A table of computed density and volume per atom for crystals of space group C2/m that contain oxygen

We calculated the density and volume per atom of 16 crystals of space group C2/m that contain oxygen with MACE-MPA-0. The runs were done in MACE. The table below collects the results. The mean atomic mass is not a computed result. It follows directly from the chemical formula.

```
crystal    density (g/cm³)  mean atomic mass (u)  volume per atom (Å³)
NaCuO2                3.99                 29.63                12.321
Mg5CuO6               4.01                 23.42                 9.694
Al2FeRuO6             4.06                 30.69                12.557
Mn2As2O7              4.20                 33.79                13.350
NbCuO3                4.26                 40.89                15.939
ZrO2                  4.43                 41.07                15.408
Li2CdSiO4             4.49                 27.30                10.105
BaNa2SnO4             4.71                 45.75                16.121
Mn3CrO8               4.86                 28.73                 9.809
NbInO4                5.05                 45.29                14.880
KTlO                  5.90                 86.49                24.363
KHf2BiO6              6.26                 70.11                18.607
SiSn3O8               6.28                 42.68                11.295
HgSiO3                7.52                 55.33                12.224
TiRuBi2O6             8.48                 66.29                12.975
TaFePb2O6             9.34                 74.72                13.287
```

KTlO has the largest volume per atom in the table, at 24.363 Å³. Mg5CuO6 has the smallest, at 9.694 Å³. Crystals with a higher mean atomic mass tend to have a larger volume per atom. The trend is not strict.

An exception appears for HgSiO3 and Mn2As2O7. Their mean atomic masses are 55.33 u and 33.79 u, so the mean atomic mass of HgSiO3 is higher. Their volumes per atom are 12.224 Å³ and 13.350 Å³, so the volume per atom of HgSiO3 is smaller. The mean volume per atom is 11.208 Å³ over the 3 crystals that contain silicon. It is 14.562 Å³ over the remaining crystals.